The densities of states near the Fermi level of 11 crystals that contain thallium were computed at the LAK level with VASP. The table below gives the results. The crystal structures had been relaxed with r2SCAN before these calculations. Unlike the other columns, the mean atomic mass came from the formula rather than from the calculations.

| crystal | structure | mean atomic mass (u) | DOS within 0.2 eV of the Fermi level (states/eV per atom) |
|---|---|---|---|
| Sr2Tl2PN | Pmmm | 104.83 | 0.44 |
| TlPd6BBi | P-6 | 118.08 | 0.33 |
| Cs2ScTlCl6 | P4/mmm | 72.79 | 0.17 |
| TlAuSe2 | I-4m2 | 139.82 | 0.72 |
| LuYTl6 | P4/mmm | 186.27 | 0.44 |
| Cs2GaTlCl6 | P4/mmm | 75.26 | 0.15 |
| La2Tl | P6_3/mmc | 160.73 | 1.39 |
| TlCu2Se2 | I4/mmm | 97.88 | 0.46 |
| Cs2AlTlCl6 | P4/mmm | 70.99 | 0.07 |
| Hf2TlC | P6_3/mmc | 143.34 | 0.22 |
| Cs2InTlCl6 | P4/mmm | 79.77 | 0.13 |

Crystals with a higher mean atomic mass mostly had a higher density of states near the Fermi level as well. Against this, Hf2TlC had a higher mean atomic mass than TlCu2Se2 (143.34 u and 97.88 u), while its density of states near the Fermi level was lower (0.22 states/eV per atom and 0.46 states/eV per atom). Replacing one element by the next in its group did not shift the density of states near the Fermi level the same way each time, as Cs2AlTlCl6 0.07 states/eV per atom, Cs2GaTlCl6 0.15 states/eV per atom, Cs2InTlCl6 0.13 states/eV per atom showed.